Calculated ionisation energy, electron affinity and band gap of films with (11-20) faces

For this exercise I calculated the ionisation energy, electron affinity and band gap of 9 films with (11-20) faces with PBEsol, running SIESTA, and collected the results in the table below. All calculations start from structures relaxed with another method, r2SCAN.

```
crystal,crystal structure,film,ionisation energy (eV),electron affinity (eV),band gap (eV)
Ge3Sn(11-20),R3m,"8.3 Å, H-capped",4.3,3.47,0.86
LaLuO3(11-20),P3m1,3.7 Å,4.4,1.12,3.25
Si3C(11-20),P3m1,6.7 Å,4.6,4.42,0.18
Ga2In3Sb2As3(11-20),R3m,4.3 Å,5.0,3.57,1.44
ScInO3(11-20),P3m1,11.8 Å,5.1,2.98,2.13
Ga3AlAs4(11-20),P3m1,10.0 Å,5.2,3.80,1.37
Cd4Te2SeS(11-20),R3m,11.0 Å,5.4,4.16,1.29
ZnSe(11-20),wurtzite,6.1 Å,6.1,3.45,2.62
ZnS(11-20),wurtzite,5.8 Å,6.3,3.14,3.16
```

The largest band gap in the table belongs to LaLuO3(11-20) (3.25 eV), the smallest to Si3C(11-20) (0.18 eV). Crystals with a larger band gap mostly have a smaller electron affinity. Not every pair fits. The electron affinity of Ga3AlAs4(11-20) is larger than that of Ge3Sn(11-20) (3.80 eV against 3.47 eV), although the band gap of Ga3AlAs4(11-20) is larger (1.37 eV against 0.86 eV).